# Crystals of space group Ama2 that contain oxygen: lattice parameter a, lattice parameter b and band gap

The lattice parameter a, lattice parameter b and band gap shown for the following 11 crystals of space group Ama2 that contain oxygen were obtained by calculation, with PBE as the method and VASP as the code.

| crystal | a (Å) | b (Å) | band gap (eV) |
|---|---|---|---|
| MgSnO2 | 7.0270 | 7.36 | 1.09 |
| MgCoO2 | 6.4983 | 7.87 | 0.40 |
| CaCO3 | 8.5267 | 6.55 | 4.59 |
| Ga2PbO4 | 8.7247 | 9.53 | 3.45 |
| MgZn2O3 | 5.6788 | 8.00 | 1.55 |
| La2YNbO7 | 7.7472 | 7.56 | 2.99 |
| Al2PbO4 | 8.5852 | 9.32 | 3.96 |
| BaTiSnPbO6 | 7.8622 | 7.82 | 2.77 |
| CaMgO2 | 7.0843 | 8.38 | 3.06 |
| MgCuO2 | 6.4726 | 7.92 | 0.00 |
| MgZnO2 | 6.5725 | 7.90 | 1.87 |

- The band gap ranges from 0.00 eV for MgCuO2 to 4.59 eV for CaCO3.
- Crystals with a larger band gap tend to have a larger lattice parameter a as well.
- The trend does not hold for CaCO3 and Ga2PbO4. Although CaCO3 has a larger band gap (4.59 eV versus 3.45 eV), its lattice parameter a is smaller, at 8.5267 Å compared with 8.7247 Å.
- The same kind of exception appears for MgZn2O3 and MgCoO2. Of the two, MgZn2O3 has the larger band gap, 1.55 eV against 0.40 eV, but its lattice parameter a is smaller: 5.6788 Å against 6.4983 Å for MgCoO2.
- The 6 crystals that contain magnesium have a mean band gap of 1.33 eV, while the others have a mean of 3.55 eV.